Films that contain selenium compared by surface energy, band gap and maximum atomic spin moment

We calculate the surface energy, band gap and maximum atomic spin moment of 6 films that contain selenium with PBE, using SIESTA 5.4.2, and collect the results in the table below.

| crystal | crystal structure | film | surface energy (J/m²) | band gap (eV) | max. spin moment of an atom (μB) |
|---|---|---|---|---|---|
| SrCo2SeC(100) | I4mm | 3.6 Å | 0.9 | 0.399 | 0.00 |
| FeSe(10-10) | wurtzite | 6.8 Å | −0.2 | 0.000 | 1.99 |
| NaCrSe2(11-20) | R-3m | 3.8 Å | 0.5 | 0.000 | 3.26 |
| CrAgSe2(11-20) | R3m | 5.6 Å | 0.5 | 0.000 | 3.26 |
| TiCrSe2(10-10) | P-3m1 | 6.4 Å | 0.5 | 0.000 | 3.68 |
| MnNiTeSe(11-20) | P3m1 | 5.8 Å | 0.3 | 0.000 | 3.74 |

With 0.9 J/m², SrCo2SeC(100) tops the table in surface energy, and FeSe(10-10) comes last with −0.2 J/m². In most cases, the crystal with the larger band gap also has the higher surface energy.